Computed values for crystals of space group Pm-3m: mean nearest-neighbour distance and longitudinal speed of sound

This table collects the calculated mean nearest-neighbour distance and longitudinal speed of sound of 11 crystals of space group Pm-3m. All values come from SevenNet-l3i5 calculations carried out in SevenNet.

| crystal | mean nearest-neighbour distance (Å) | longitudinal speed of sound (km/s) |
|---|---|---|
| SnPb3Te4 | 3.27 | 3.02 |
| Ba3PbO | 3.01 | 3.09 |
| Sr3PbO | 2.83 | 3.23 |
| La3ZrO | 2.75 | 3.60 |
| MnIn4Ni8Re3 | 2.57 | 4.15 |
| W3SnC | 2.30 | 4.51 |
| Ca3PbO | 2.64 | 4.63 |
| Hf3InN4 | 2.29 | 5.80 |
| Ce3ZrO8 | 2.29 | 6.52 |
| Cr3InN4 | 2.17 | 6.97 |
| V4CN3 | 2.06 | 8.17 |

The highest longitudinal speed of sound in the table belongs to V4CN3, at 8.17 km/s, and the lowest to SnPb3Te4, at 3.02 km/s. There is a general tendency for a larger mean nearest-neighbour distance to be accompanied by a lower longitudinal speed of sound. One departure from the tendency involves Ca3PbO and MnIn4Ni8Re3. Although Ca3PbO has the larger mean nearest-neighbour distance of the two, at 2.64 Å against 2.57 Å, its longitudinal speed of sound of 4.63 km/s is higher than the 4.15 km/s of MnIn4Ni8Re3. The mean longitudinal speed of sound is 6.98 km/s for the 3 crystals that contain nitrogen and 4.09 km/s for the remainder. Going down the group, the longitudinal speed of sound decreases steadily: Ca3PbO 4.63 km/s, Sr3PbO 3.23 km/s, Ba3PbO 3.09 km/s.